# Crystals that contain lead: computed formation energy, mean nearest-neighbour distance and density

For 11 crystals that contain lead, the formation energy, mean nearest-neighbour distance and density were calculated with PBEsol using VASP. The values are given below.

| crystal | structure | formation energy (eV/atom) | mean nearest-neighbour distance (Å) | density (g/cm³) |
|---|---|---|---|---|
| SrTiSnPbO6 | Pmmm | -2.36 | 2.133 | 7.28 |
| PtPb4O6 | R-3c | -0.93 | 2.175 | 10.41 |
| BaSn2PbO6 | I4mm | -1.90 | 2.181 | 8.05 |
| Ca2NbPbO6 | P4/mmm | -2.21 | 2.190 | 5.56 |
| Pt4SiPb3 | Pm | -0.25 | 2.575 | 14.83 |
| BaPtPb | P2_13 | -0.60 | 2.877 | 9.57 |
| SnPbTeSe | Pm | -0.39 | 2.951 | 7.28 |
| SnPb3Se4 | Pmm2 | -0.51 | 2.969 | 7.86 |
| Sn2Pb2TeSe2S | Pmmm | -0.43 | 2.981 | 7.21 |
| SnPb2Se3 | P-3m1 | -0.51 | 3.009 | 7.73 |
| CdPb3Te4 | Imma | -0.33 | 3.075 | 8.10 |

Of all entries, Pt4SiPb3 has the highest formation energy, at -0.25 eV/atom, while SrTiSnPbO6 has the lowest formation energy, at -2.36 eV/atom. Where a crystal has a larger mean nearest-neighbour distance than another, its formation energy is in most cases higher as well. An exception is found for SnPb2Se3 and Pt4SiPb3: SnPb2Se3 has the larger mean nearest-neighbour distance of the two (3.009 Å against 2.575 Å), yet its formation energy is lower (-0.51 eV/atom against -0.25 eV/atom).

It cannot be concluded from such calculations that every one of these crystals can be synthesised. Some are known only as hypothetical structures.